We calculated the density of states near the Fermi level and substitution energy of 10 tungsten-doped crystals with PBEsol, using VASP 6.6.1, and collected the results in the table below.

| crystal | crystal structure | defect | DOS within 0.4 eV of the Fermi level (states/eV per atom) | substitution energy (eV) |
|---|---|---|---|---|
| Nb | I4/mmm | W-doped, +1.5% biaxial strain in the (001) plane, cell of 32 atoms | 1.3 | -0.066 |
| VRh | P4/mmm | W-doped, cell of 32 atoms | 1.0 | 0.435 |
| TiMo3 | Pm-3n | W-doped, cell of 32 atoms | 0.9 | 0.105 |
| Re | hcp | W-doped, cell of 36 atoms | 0.8 | 0.540 |
| MoN | Amm2 | W-doped, −3% biaxial strain in the (10-10) plane, cell of 32 atoms | 0.5 | 0.460 |
| Hf2TiVSi4 | Pm | W-doped, cell of 32 atoms | 0.5 | 0.693 |
| Ta2Nb4C3 | Cm | W-doped, cell of 27 atoms | 0.4 | 0.499 |
| TaMoN2 | P-3m1 | W-doped, cell of 36 atoms | 0.4 | 0.385 |
| ZrTiN2 | P-6m2 | W-doped, cell of 36 atoms | 0.3 | 2.739 |
| SrScB4C4 | P4/m | W-doped, cell of 40 atoms | 0.1 | 4.633 |

The highest density of states near the Fermi level belongs to W-doped Nb (1.3 states/eV per atom), the lowest density of states near the Fermi level to W-doped SrScB4C4 (0.1 states/eV per atom). Where the density of states near the Fermi level is higher, the substitution energy is usually lower. W-doped Re and W-doped TaMoN2 go against this. W-doped Re has the higher density of states near the Fermi level (0.8 states/eV per atom against 0.4 states/eV per atom), yet its substitution energy is higher (0.540 eV against 0.385 eV). Averaged over the 3 crystals that contain nitrogen, the density of states near the Fermi level is 0.4 states/eV per atom. For the others it is 0.7 states/eV per atom.